For 6 crystals of space group P3m1, the longitudinal speed of sound, basal-plane thermal expansion coefficient at 300 K and density given below were calculated at the PBEsol level using Quantum ESPRESSO 7.5.

```
crystal	longitudinal speed of sound (km/s)	basal-plane thermal expansion coefficient at 300 K (×10⁻⁶/K)	density (g/cm³)
BaAlSiH	5.247	6.9	3.9
Al2InN3	7.696	3.8	4.8
ZnCdSe2	3.863	6.4	5.5
InB2N3	8.142	10.2	5.7
YScGaN3	7.163	10.4	5.9
YScInN3	7.104	9.0	6.4
```

Of all entries, the density is highest for YScInN3, at 6.4 g/cm³, and lowest for BaAlSiH, at 3.9 g/cm³. In general, the density is higher where the basal-plane thermal expansion coefficient at 300 K is larger, although the trend is not strict. The tendency does not hold for BaAlSiH compared with Al2InN3. Although the basal-plane thermal expansion coefficient at 300 K of BaAlSiH is larger, 6.9 ×10⁻⁶/K as opposed to 3.8 ×10⁻⁶/K, its density of 3.9 g/cm³ is lower than the 4.8 g/cm³ of Al2InN3.